We begin with a table of 7 sheets that contain bromine, giving the density of states near the Fermi level and layer spacing of each as calculated with rVV10 in the unnamed program.

| crystal | form | DOS within 0.2 eV of the Fermi level (states/eV per atom) | layer spacing (Å) |
|---|---|---|---|
| YBr | 3 layers | 1.4 | 9.9997 |
| FeBr2 | 2 layers | 1.0 | 6.2036 |
| MnFePBr | 4 layers | 0.7 | 5.8629 |
| CdFeBr4 | 2 layers | 0.6 | 6.2076 |
| CrCuBr4 | 2 layers | 0.5 | 5.9824 |
| GaNiS2Br2 | 2 layers | 0.4 | 7.5694 |
| CoSBr | 2 layers | 0.3 | 7.8592 |

Knowing the density of states near the Fermi level of a crystal in this table tells us little about its layer spacing.